The work function and density of states near the Fermi level of films with (11-20) faces

The table below lists the work function and density of states near the Fermi level of 11 films with (11-20) faces, all calculated with RPBE in SIESTA. The atomic positions and cell shapes come from an earlier relaxation with PBE.

```
crystal         crystal structure    film  work function (eV)  DOS within 0.2 eV of the Fermi level (states/eV per atom)
Co2Pd(11-20)            CdI2 type   6.6 Å                4.03                                                       1.05
Pt(11-20)                     hcp   8.3 Å                4.92                                                       2.15
CoPdO2(11-20)                R-3m   8.6 Å                4.28                                                       0.54
Ni2SeS(11-20)               P-6m2   5.4 Å                4.65                                                       0.84
MoP(11-20)                WC type   4.9 Å                4.48                                                       0.40
InPb(11-20)                  R-3m  14.0 Å                3.35                                                       0.53
CoAg(11-20)               WC type   8.1 Å                3.78                                                       1.09
TiMoC(11-20)                 P3m1   4.5 Å                2.93                                                       0.85
TiNb3N4(11-20)              P-6m2   7.4 Å                3.46                                                       0.51
NiPtSi(11-20)                P3m1   5.8 Å                4.63                                                       0.65
TiNiSi4(11-20)               R-3m   3.7 Å                3.99                                                       0.50
```

- No crystal in the table exceeds the work function of Pt(11-20), at 4.92 eV, and none falls below that of TiMoC(11-20), at 2.93 eV.
- Whatever the work function, the density of states near the Fermi level seems to go its own way in this table.
- On average, the work function is 3.46 eV for the 3 crystals that contain titanium and 4.27 eV for the others.